**Table of effective electron masses, crystals of two elements**

Calculated values (WC, FLEUR) of the effective electron masses are tabulated for 7 crystals of two elements. The calculations used structures previously relaxed with HSE06. Unlike the other columns, the mean atomic mass is fixed by the formula.

```
crystal     structure  mean atomic mass (u)  electron mass (mₑ)
AlN         rock salt                 20.49               0.396
Al2O3            R-3c                 20.39               0.387
BeTe      zinc blende                 68.31               0.347
AlN          wurtzite                 20.49               0.301
Be2C     antifluorite                 10.01               0.297
Mg2C     antifluorite                 20.21               0.258
MgSe      zinc blende                 51.64               0.183
```

The largest effective electron mass in the table is found for AlN (rock salt) (0.396 mₑ), the smallest for MgSe (0.183 mₑ). In this set, the mean atomic mass and the effective electron mass appear unrelated. For AlN (rock salt) and Mg2C, the mean atomic masses nearly coincide at 20.49 u and 20.21 u, whereas the effective electron mass is 0.396 mₑ for AlN (rock salt) and 0.258 mₑ for Mg2C. The 3 crystals that contain aluminium have a mean effective electron mass of 0.361 mₑ, the others one of 0.271 mₑ.